## Calculated mean nearest-neighbour distance and density of states near the Fermi level for crystals with the fluorite structure

The following table gives calculated mean nearest-neighbour distance and density of states near the Fermi level for 10 crystals with the fluorite structure. The calculations used r2SCAN+rVV10 and were carried out with VASP.

| crystal | mean nearest-neighbour distance (Å) | DOS within 0.2 eV of the Fermi level (states/eV per atom) |
|---|---|---|
| NiW2 | 2.48 | 1.194 |
| NiO2 | 2.01 | 0.758 |
| RuSi2 | 2.44 | 0.683 |
| CO2 | 1.93 | 0.629 |
| TaSi2 | 2.60 | 0.623 |
| VO2 | 2.04 | 0.602 |
| CrSi2 | 2.46 | 0.383 |
| CuN2 | 2.05 | 0.308 |
| AcH2 | 2.55 | 0.285 |
| NiSi2 | 2.33 | 0.271 |

These data do not suggest a clear dependence of the density of states near the Fermi level on the mean nearest-neighbour distance. The mean nearest-neighbour distance ranges from 1.93 Å for CO2 to 2.60 Å for TaSi2. Although their mean nearest-neighbour distance is almost equal, 2.48 Å for NiW2 and 2.46 Å for CrSi2, the density of states near the Fermi level differs markedly: 1.194 states/eV per atom against 0.383 states/eV per atom.